This table collects calculated values of Young's modulus and mean nearest-neighbour distance for 8 crystals of two elements. The calculations used PBEsol as implemented in VASP.

```
crystal    structure  Young's modulus (GPa)  mean nearest-neighbour distance (Å)
GdMg       CsCl type                  53.54                                3.274
LiMg2          P-3m1                  38.05                                3.080
MgSb2         P2_1/m                  44.56                                2.929
CuAg         WC type                 113.86                                2.690
MnSe       rock salt                  92.32                                2.617
TiSi       NiAs type                 102.57                                2.556
Cu3Ir           Pmm2                 157.19                                2.548
TaFe2    cubic Laves                 279.63                                2.506
```

Among these crystals, TaFe2 reaches the highest Young's modulus. The crystal with the lowest Young's modulus is LiMg2. Crystals with a larger mean nearest-neighbour distance tend to have a lower Young's modulus. One exception is GdMg. Its mean nearest-neighbour distance of 3.274 Å exceeds the 3.080 Å of LiMg2, but its Young's modulus (53.54 GPa) is higher than that of LiMg2 (38.05 GPa).